This table contains calculated band gap, volume per atom and elastic constant C44 for 12 crystals of space group P-43m. Method: GFN1-xTB. Program: tblite 0.8.0.

<table>
<tr><th>crystal</th><th>band gap (eV)</th><th>volume per atom (Å³)</th><th>C44 (GPa)</th></tr>
<tr><td>GaB3P4</td><td>0.2</td><td>14.62</td><td>90.1</td></tr>
<tr><td>NaAg3Cl4</td><td>3.2</td><td>26.83</td><td>4.4</td></tr>
<tr><td>B4SbP3</td><td>1.6</td><td>13.06</td><td>136.3</td></tr>
<tr><td>NaAg3I4</td><td>2.9</td><td>36.93</td><td>9.0</td></tr>
<tr><td>Ag3AuCl4</td><td>1.9</td><td>27.74</td><td>7.5</td></tr>
<tr><td>B4P3N</td><td>2.0</td><td>10.34</td><td>185.6</td></tr>
<tr><td>Ge3C5</td><td>2.4</td><td>10.36</td><td>165.0</td></tr>
<tr><td>Ge7Sn</td><td>0.0</td><td>25.18</td><td>35.3</td></tr>
<tr><td>GeC7</td><td>4.5</td><td>7.13</td><td>317.7</td></tr>
<tr><td>SiGe7</td><td>0.2</td><td>24.03</td><td>41.0</td></tr>
<tr><td>LiAg3Cl4</td><td>3.1</td><td>24.63</td><td>7.3</td></tr>
<tr><td>Si3Ge5</td><td>0.2</td><td>23.42</td><td>46.0</td></tr>
</table>

The highest elastic constant C44 in the table belongs to GeC7 (317.7 GPa), the lowest elastic constant C44 to NaAg3Cl4 (4.4 GPa). Crystals with a larger volume per atom tend to have a lower elastic constant C44. An exception is NaAg3I4: its volume per atom is larger than that of NaAg3Cl4 (36.93 Å³ against 26.83 Å³), but its elastic constant C44 is higher (9.0 GPa against 4.4 GPa). The 4 crystals that contain silver have a mean elastic constant C44 of 7.0 GPa, the remaining ones a mean of 127.1 GPa.